**Table of shear modulus, elastic constant C11 and maximum zone-centre phonon frequency without LO shift: crystals that contain phosphorus**

This table collects 18 crystals that contain phosphorus. Their shear modulus, elastic constant C11 and maximum zone-centre phonon frequency without LO shift were calculated with VASP at the PBEsol level.

```
crystal     structure  shear modulus (GPa)  C11 (GPa)  max. phonon at Γ, no LO shift (cm⁻¹)
Zr2TaP3        I4/mmm                85.52     272.59                                373.55
VP          NiAs type               114.36     244.24                                425.63
BaFe2P2        I4/mmm                62.58     207.39                                431.64
AlBP2             R3m                71.72     197.13                                706.06
LiCu2P2        I4/mmm                40.19     169.47                                525.36
AlGa3P4           R3m                51.30     163.05                                446.36
Al6AsP5          P3m1                44.74     152.94                                471.36
Al2Ga2InP5      I-4m2                44.87     150.24                                446.44
Al5As3P2        I-4m2                41.82     142.32                                444.47
BaPd2SbP         P4mm                30.62     140.05                                281.64
AlGa2In2P5        R3m                41.23     136.40                                444.36
ZnGeP2          I-42d                51.23     130.25                                385.83
InBP2             R3m                42.70     119.82                                718.59
GaIn2SbP2        P3m1                31.65     110.22                                341.92
ZnSnP2          I-42d                40.68     108.10                                349.71
In7Sb2As4P        R3m                23.33      86.38                                295.13
Rb2Mg2SbP        P4mm                16.38      60.30                                293.97
Cs4HgP2          R-3m                 6.43      24.23                                320.64
```

Crystals with a higher elastic constant C11 tend to have a higher shear modulus as well, though not in every case. The trend does not hold for LiCu2P2 and ZnGeP2. LiCu2P2 has a higher elastic constant C11 than ZnGeP2 (169.47 GPa and 130.25 GPa). Its shear modulus of 40.19 GPa is still lower than the 51.23 GPa of ZnGeP2. Averaged over the 4 crystals that contain antimony, the shear modulus is 25.49 GPa. For the remaining crystals it is 52.81 GPa.